# Crystals that contain oxygen: calculated shear modulus and bulk modulus

For 12 crystals that contain oxygen we calculated the shear modulus and bulk modulus with PBE, using the unnamed plane-wave code, and the results are collected in the table below. The column of mean atomic masses is derived from the formulas, not from the calculations.

| crystal | structure | shear modulus (GPa) | bulk modulus (GPa) | mean atomic mass (u) |
|---|---|---|---|---|
| LuB3O6 | C2 | 21.33 | 72 | 30.34 |
| BaNb2O6 | P-31m | 32.86 | 87 | 46.57 |
| MgZnO2 | Pmc2_1 | 44.25 | 121 | 30.42 |
| YHO | Fddd | 48.03 | 102 | 35.30 |
| In2O3 | Fdd2 | 48.19 | 119 | 55.53 |
| GaCuO2 | P6_3/mmc | 58.79 | 150 | 41.32 |
| Ba2Sr2RuMoO8 | Amm2 | 60.09 | 120 | 55.35 |
| Sc2Al4GaInO12 | P-1 | 65.01 | 140 | 28.72 |
| MgSi2SnO7 | C2 | 67.34 | 148 | 28.29 |
| SnO2 | Pbcn | 78.18 | 168 | 50.24 |
| ZrO2 | P2_1/c | 86.10 | 188 | 41.07 |
| BaSrZrTiO6 | F-43m | 90.15 | 159 | 46.00 |

At one end of the range sits BaSrZrTiO6, whose shear modulus is 90.15 GPa, and at the other end sits LuB3O6, with 21.33 GPa. There is a general tendency for the shear modulus to be higher where the bulk modulus is higher. A counterexample is MgZnO2, whose bulk modulus (121 GPa) is higher than that of In2O3 (119 GPa) but whose shear modulus (44.25 GPa) is lower than the value for In2O3 (48.19 GPa).